**Density and volume per atom of crystals that contain cadmium**

For 9 crystals that contain cadmium, the density and volume per atom were calculated with PET-OMat-S, using UPET, and are listed in the table. Unlike the other columns, the mean atomic mass is taken from the formula, not calculated.

| crystal | density (g/cm³) | volume per atom (Å³) | mean atomic mass (u) |
|---|---|---|---|
| Zn2CdHgTe4 (Cm) | 6.0 | 32.957 | 119 |
| MgZn3CdTe5 (R3m) | 5.1 | 31.870 | 97 |
| GaCd2CuSe4 (I-42m) | 5.4 | 26.056 | 84 |
| LiCdPS4 (I-4) | 2.7 | 24.298 | 40 |
| MgBeCd2S4 (P3m1) | 3.6 | 22.427 | 48 |
| YCd4BiO4 (P4/mmm) | 7.0 | 19.144 | 81 |
| CdSnO2 (Pm) | 6.2 | 17.599 | 66 |
| Ga2Cd4O7 (P6_3/mmc) | 6.2 | 14.329 | 54 |
| Ca3CdF8 (Pm-3m) | 3.8 | 13.960 | 32 |

As a rule, the volume per atom is larger where the mean atomic mass is higher, though the trend is not strict. For CdSnO2 and LiCdPS4, the relation is reversed. The mean atomic mass of CdSnO2 is higher (66 u against 40 u), but its volume per atom is smaller (17.599 Å³ against 24.298 Å³).

The volume per atom ranges from 13.960 Å³ for Ca3CdF8 to 32.957 Å³ for Zn2CdHgTe4. The mean volume per atom is 17.024 Å³ among the 3 crystals that contain oxygen and 25.261 Å³ among those that do not.